Here are 10 point defects in crystals that contain tungsten with their density of states near the Fermi level, substitution energy and change in volume per atom. Every value comes from a rev-vdW-DF2 calculation run in VASP.

```
crystal    crystal structure                      defect  DOS within 0.4 eV of the Fermi level (states/eV per atom)  substitution energy (eV)  change in volume (%)
TaWSe3S                 P3m1  Bi-doped, cell of 24 atoms                                                       0.35                       2.8                   3.1
TaWTe4                 P-6m2  Bi-doped, cell of 24 atoms                                                       0.37                       2.4                   4.0
Nb2WMoS8               P-6m2  Sb-doped, cell of 36 atoms                                                       0.38                       2.3                   1.4
TaWTe3Se                P3m1  In-doped, cell of 24 atoms                                                       0.67                       2.2                   3.6
NbWTe2Se2              P-6m2  Sb-doped, cell of 24 atoms                                                       0.55                       2.0                   4.6
NbWS4                  P-6m2  Fe-doped, cell of 24 atoms                                                       0.20                       1.5                  -2.4
NbW3Se6S2               P3m1  Te-doped, cell of 36 atoms                                                       0.27                       0.8                   1.1
ReW2MoSe8               Pmm2  Cl-doped, cell of 24 atoms                                                       0.37                       0.7                  -1.3
WSnTe4                 P-6m2  Bi-doped, cell of 24 atoms                                                       0.40                       0.2                   0.2
WSnSe4                 P-6m2  Ta-doped, cell of 24 atoms                                                       0.38                      -1.2                  -0.2
```

Crystals with a higher substitution energy tend to have a larger change in volume per atom as well, though not in every case. Not every crystal fits. Bi-doped TaWSe3S has a substitution energy of 2.8 eV and Sb-doped NbWTe2Se2 one of 2.0 eV, so the substitution energy of Bi-doped TaWSe3S is higher. Yet the change in volume per atom of Bi-doped TaWSe3S is smaller: 3.1 % against 4.6 %. The defects here are neutral, and their energies refer to atoms exchanged with the pure elements.